Here 11 crystals of space group Pm that contain selenium are set side by side by their band gap and mean nearest-neighbour distance. Every value was computed with rev-vdW-DF2 using Quantum ESPRESSO.

```
crystal,band gap (eV),mean nearest-neighbour distance (Å)
W2SeS3,0.97,2.436
WMoSe2S2,0.85,2.455
Mo2TeSe2S,0.60,2.530
GaIn3Se2S2,0.42,2.516
Ge7SnTe3Se5,0.40,2.655
Pb8Te2Se3S3,0.35,2.960
Ge8Te4Se3S,0.35,2.629
Pb8Se5S3,0.33,3.010
Bi2Sb2TeSe2S3,0.26,2.842
Re2W2Te7Se,0.00,2.683
HfSnTe2Se2,0.00,2.750
```

The band gap and the mean nearest-neighbour distance tend to pull in opposite directions: where the band gap is larger, the mean nearest-neighbour distance is usually smaller. The comparison between Pb8Te2Se3S3 and Re2W2Te7Se breaks the pattern. The band gap is 0.35 eV for Pb8Te2Se3S3 and 0.00 eV for Re2W2Te7Se, but the mean nearest-neighbour distance of Pb8Te2Se3S3, 2.960 Å, is larger than the 2.683 Å found for Re2W2Te7Se. Averaged over the 8 crystals that contain sulfur, the band gap comes to 0.52 eV. The remaining crystals average 0.13 eV. Calculations of this kind cannot tell whether all of these crystals can actually be made, and some of them exist only on paper.